None of the values in this table are measured. The density and volume per atom of these 9 crystals of space group Cmmm that contain boron come from PBE calculations carried out in VASP. The mean atomic mass in the table is not a calculated result. It follows directly from the chemical formula.

| crystal | density (g/cm³) | mean atomic mass (u) | volume per atom (Å³) |
|---|---|---|---|
| RuB5 | 5.6 | 25.85 | 7.71 |
| Ga3B2As | 5.6 | 50.95 | 15.22 |
| ZrB2 | 4.3 | 37.61 | 14.64 |
| SiB6 | 2.7 | 13.28 | 8.17 |
| Si2B | 2.7 | 22.33 | 13.74 |
| BeB2N | 2.5 | 11.16 | 7.46 |
| Si3B4 | 2.4 | 18.21 | 12.35 |
| CaYB2 | 2.3 | 37.65 | 27.75 |
| AlB2H2 | 2.2 | 10.12 | 7.53 |

As a rule, the crystals with a larger volume per atom also have a higher mean atomic mass, though the rule is not strict. A counterexample is Si3B4, which has a larger volume per atom than RuB5 (12.35 Å³ against 7.71 Å³) and still a mean atomic mass that is lower (18.21 u against 25.85 u). The largest volume per atom in the table belongs to CaYB2, at 27.75 Å³, and the smallest to BeB2N, at 7.46 Å³.